**Band gaps for a set of crystals of space group I4_1/a**

The following values of band gaps were calculated for 14 crystals of space group I4_1/a with HSE06@PBE, using GPAW. The geometries used here had been relaxed with PBEsol. The mean atomic mass is not a calculated result but follows from the formula.

| crystal | band gap (eV) | mean atomic mass (u) |
|---|---|---|
| BiAsS4 | 0.92 | 68.7 |
| ZrHfSe4 | 1.50 | 97.6 |
| BaMoS4 | 1.89 | 60.3 |
| ZrHfS4 | 2.02 | 66.3 |
| SrWS4 | 2.10 | 66.6 |
| InAsO4 | 3.20 | 42.3 |
| AgReO4 | 3.59 | 59.7 |
| NaIO4 | 3.93 | 35.6 |
| KIO4 | 4.11 | 38.3 |
| HfSnO4 | 4.84 | 60.2 |
| ZrGeO4 | 5.89 | 38.0 |
| BaWO4 | 6.45 | 64.2 |
| KClO4 | 7.63 | 23.1 |
| LiLuF4 | 10.29 | 43.0 |

The largest band gap in the table belongs to LiLuF4, at 10.29 eV. The smallest band gap belongs to BiAsS4, at 0.92 eV. Across the table, the band gap generally falls as the mean atomic mass rises. The tendency does not hold for BaWO4 and InAsO4. The mean atomic mass of BaWO4 is higher, 64.2 u against 42.3 u, but its band gap, 6.45 eV, is larger than that of InAsO4, 3.20 eV.